### Computed maximum atomic spin moment, formation energy and volume per atom for crystals that contain barium

Below are the maximum atomic spin moment, formation energy and volume per atom of 17 crystals that contain barium, obtained from PBE+U calculations in VASP 6.6.1.

<table>
<tr><th>crystal</th><th>max. spin moment of an atom (μB)</th><th>formation energy (eV/atom)</th><th>volume per atom (Å³)</th></tr>
<tr><td>Ba2Eu3Si7 (P-62m)</td><td>6.72</td><td>-0.475</td><td>25.92</td></tr>
<tr><td>BaMn2Ni2O8 (R-3)</td><td>1.85</td><td>-1.719</td><td>12.75</td></tr>
<tr><td>BaMn4Fe3O12 (Im-3)</td><td>4.26</td><td>-1.879</td><td>10.89</td></tr>
<tr><td>BaVGe3O9 (P-6c2)</td><td>1.00</td><td>-2.418</td><td>14.97</td></tr>
<tr><td>Ba4VAuO6 (Cmcm)</td><td>1.74</td><td>-2.482</td><td>19.69</td></tr>
<tr><td>Ba3Mn2O7 (I4/mmm)</td><td>3.49</td><td>-2.534</td><td>14.35</td></tr>
<tr><td>BaNiCuF7 (C2)</td><td>1.81</td><td>-2.680</td><td>13.34</td></tr>
<tr><td>Ba6V5PtO18 (P1)</td><td>1.81</td><td>-2.741</td><td>13.54</td></tr>
<tr><td>Ba2ScCoO5 (Imma)</td><td>2.84</td><td>-2.901</td><td>15.50</td></tr>
<tr><td>BaEu2WO6 (R-3)</td><td>6.72</td><td>-2.911</td><td>16.59</td></tr>
<tr><td>Ba2TaFeO6 (Fm-3m)</td><td>4.30</td><td>-3.046</td><td>13.66</td></tr>
<tr><td>Ba3NiSi2O8 (C2/c)</td><td>1.83</td><td>-3.069</td><td>14.47</td></tr>
<tr><td>Ba2NiOF5 (C2/c)</td><td>1.43</td><td>-3.165</td><td>15.59</td></tr>
<tr><td>BaNaV2F11 (I4/m)</td><td>1.03</td><td>-3.192</td><td>12.37</td></tr>
<tr><td>BaSr3Co4F16 (Cm)</td><td>2.80</td><td>-3.277</td><td>14.70</td></tr>
<tr><td>BaNaFeF6 (P-31c)</td><td>4.43</td><td>-3.306</td><td>16.92</td></tr>
<tr><td>Ba5Ti4VO15 (Cmmm)</td><td>1.10</td><td>-3.382</td><td>12.95</td></tr>
</table>

No consistent trend links the maximum atomic spin moment to the formation energy here. Ba2Eu3Si7 has the highest formation energy in the table, at -0.475 eV/atom, and Ba5Ti4VO15 the lowest, at -3.382 eV/atom.